Table of Debye temperature, lattice parameter a, shear modulus and Fermi velocity for crystals of space group I4/mmm

Below are the Debye temperature, lattice parameter a, shear modulus and Fermi velocity of 9 crystals of space group I4/mmm. All values were calculated with HSE06, using the unnamed code.

| crystal | elastic Debye temperature (K) | a (Å) | shear modulus (GPa) | mean Fermi velocity (×10⁵ m/s) |
|---|---|---|---|---|
| CoGe2 | 318.17 | 3.280 | 43 | 7.20 |
| InNi3 | 339.33 | 3.843 | 53 | 4.91 |
| Nb2Ru | 358.44 | 3.181 | 72 | 5.47 |
| Pt3Re | 363.56 | 3.858 | 156 | 6.85 |
| V2In | 467.53 | 3.160 | 96 | 5.47 |
| V2Ga | 533.54 | 3.101 | 104 | 4.73 |
| V2Al | 623.82 | 3.097 | 106 | 4.57 |
| Mn2Al | 675.78 | 2.782 | 142 | 3.16 |
| Cr2Al | 682.36 | 2.902 | 135 | 5.01 |

Crystals with a higher shear modulus mostly have a higher Debye temperature as well. Pt3Re and V2Al run against this tendency. Pt3Re has the higher shear modulus, 156 GPa against 106 GPa, but its Debye temperature, 363.56 K, is lower than the 623.82 K of V2Al. In the table, Pt3Re has the highest shear modulus, at 156 GPa, and CoGe2 has the lowest shear modulus, at 43 GPa. Series with one element going down a group: V2Al 106 GPa, V2Ga 104 GPa, V2In 96 GPa. The shear modulus falls throughout.